### Maximum atomic spin moment and gap between filled and empty levels of point defects in crystals that contain tantalum

Each row gives maximum atomic spin moment and gap between filled and empty levels for one of 6 point defects in crystals that contain tantalum. The numbers were calculated with r2SCAN, using the unnamed code. All calculations start from structures relaxed with PBE.

\begin{tabular}{lrrrr}
\hline
crystal & crystal structure & defect & max. spin moment of an atom (μB) & gap between filled and empty levels (eV) \\
\hline
Li2TaNbO6 & R3 & Hg-doped, cell of 40 atoms & 0.1 & 0.00 \\
LaYTa2O8 & C2 & Zr-doped, cell of 48 atoms & 0.3 & 0.22 \\
TaAlN2O & Cc & W-doped, cell of 30 atoms & 0.2 & 0.91 \\
YTaO4 & P2/c & 12.5\% N & 0.6 & 1.22 \\
Ta2O5 & Cmmm & N-doped, cell of 28 atoms & 0.6 & 1.23 \\
TaNbO5 & P2\_1/m & N-doped, cell of 28 atoms & 0.6 & 1.60 \\
\hline
\end{tabular}

The maximum atomic spin moment tends to follow the gap between filled and empty levels. Higher values of one mostly come with higher values of the other. An example against the trend: W-doped TaAlN2O has a gap between filled and empty levels of 0.91 eV, Zr-doped LaYTa2O8 one of 0.22 eV. The maximum atomic spin moment of W-doped TaAlN2O is 0.2 μB, which is smaller than 0.3 μB for Zr-doped LaYTa2O8.